## Calculated lattice parameter a and band gap of crystals of space group P-3m1 that contain germanium

Listed below are 6 crystals of space group P-3m1 that contain germanium together with their lattice parameter a and band gap. These values were obtained from SCAN calculations in VASP.

<table>
<tr><th>crystal</th><th>a (Å)</th><th>band gap (eV)</th></tr>
<tr><td>GeSn2Te2Se</td><td>4.311</td><td>0.00</td></tr>
<tr><td>GeSn</td><td>4.328</td><td>0.00</td></tr>
<tr><td>GePb</td><td>4.463</td><td>0.00</td></tr>
<tr><td>Si5Ge</td><td>3.866</td><td>0.50</td></tr>
<tr><td>Si3Ge</td><td>3.863</td><td>0.60</td></tr>
<tr><td>SiGe</td><td>3.915</td><td>0.69</td></tr>
</table>

The 3 crystals that contain silicon have a mean band gap of 0.60 eV, compared with 0.00 eV for the remaining crystals. As a rule, though not without exceptions, the crystals with the larger lattice parameter a are those with the smaller band gap. One exception is SiGe, compared with Si5Ge. Although the lattice parameter a of SiGe is larger (3.915 Å against 3.866 Å), its band gap (0.69 eV) is larger than that of Si5Ge (0.50 eV).